For 11 crystals that contain gallium, the minimum direct gaps were calculated with PBE+SOC, using SIESTA. The results are collected in the following table. The calculations started from structures that had already been relaxed with PBEsol. Unlike the other columns, the mean atomic mass was not calculated but taken from the chemical formula.

```
crystal        structure  mean atomic mass (u)  minimum direct gap (eV)
AlGa2As2P           P3m1                  57.9                    1.053
Ga2In4As3P3           Cm                  76.4                    0.275
AlGa3As3P             Pm                  61.5                    0.969
Ga4SeS3               Pm                  56.8                    2.087
Ga2InP3            I-4m2                  57.9                    1.353
GaInP2             P-4m2                  61.6                    1.051
Ga3InAs3P             Pm                  72.5                    0.275
Al2GaIn2N5           R3m                  42.3                    0.872
Ga2AsP              P3m1                  61.3                    0.805
GaAs         zinc blende                  72.3                    0.413
AlGaSbAs             R3m                  73.3                    0.391
```

In most cases, a crystal with a larger minimum direct gap than another had a lower mean atomic mass. This did not hold for AlGa2As2P and Al2GaIn2N5. The minimum direct gap of AlGa2As2P was larger (1.053 eV against 0.872 eV), while its mean atomic mass was higher (57.9 u against 42.3 u).